For 9 crystals that contain lead, VASP 6.6.1 calculations at the r2SCAN+rVV10 level give the density, formation energy and volume per atom shown below. Unlike the other columns, mean atomic mass is taken from the formula rather than calculated.

```
crystal    structure  density (g/cm³)  mean atomic mass (u)  formation energy (eV/atom)  volume per atom (Å³)
Pb4Te2SeS         Pm             7.94                   149                      -0.573                  31.2
SnPbTeSe          Pm             7.09                   133                      -0.451                  31.2
Pb3TeSe2        C2/c             8.16                   151                      -0.601                  30.8
Pb2SeS        P4/nmm             7.93                   131                      -0.690                  27.5
CdPbS2            Cm             6.72                    96                      -0.581                  23.7
SnPbBr2O2       P4mm             7.03                    86                      -1.219                  20.4
Nb6SnPb         Pm-3             9.78                   110                      -0.119                  18.7
Sn5PbO8          P-1             6.59                    66                      -1.485                  16.7
HfTiPb2O6      Fm-3m             9.51                    74                      -2.775                  12.9
```

The 4 entries that contain selenium average 30.2 Å³ in volume per atom, against 18.5 Å³ for all other entries. Crystals with a higher mean atomic mass mostly have a larger volume per atom as well. Against this tendency, the mean atomic mass of Pb3TeSe2 exceeds that of SnPbTeSe (151 u against 133 u), while its volume per atom is smaller: 30.8 Å³ against 31.2 Å³.